Gap between filled and empty levels and maximum atomic spin moment for a set of point defects in crystals that contain nitrogen

This entry collects calculated values of the gap between filled and empty levels and maximum atomic spin moment for 7 point defects in crystals that contain nitrogen. All calculations were carried out in VASP 6.6.1 at the HSEsol level. The structural parameters on which these values rest were obtained in an earlier relaxation with r2SCAN.

```
crystal	crystal structure	defect	gap between filled and empty levels (eV)	max. spin moment of an atom (μB)
ScAlN2	R3m	Sc vacancy, cell of 27 atoms	1.376	0.56
Ge3N4	I-43d	C-doped, cell of 28 atoms	2.320	0.41
Hf3N4	I-43d	N interstitial, cell of 29 atoms	0.498	0.29
BN	–	6.25% Si, sheet	2.797	0.26
Li3BN2	P4_2/mnm	Si-doped, cell of 24 atoms	1.208	0.15
Si3N4	P6_3/m	N vacancy (site 1 of 2), cell of 27 atoms	0.000	0.11
HfGe5N8	I-4	Al-doped, cell of 28 atoms	0.000	0.07
```

Crystals with a larger maximum atomic spin moment tend, on the whole, to have a larger gap between filled and empty levels as well. The tendency does not hold for the Sc vacancy in ScAlN2 and BN with 6.25% Si. With a maximum atomic spin moment of 0.56 μB, the Sc vacancy in ScAlN2 exceeds BN with 6.25% Si (0.26 μB) in this respect, but its gap between filled and empty levels of 1.376 eV is smaller than that of BN with 6.25% Si, which is 2.797 eV.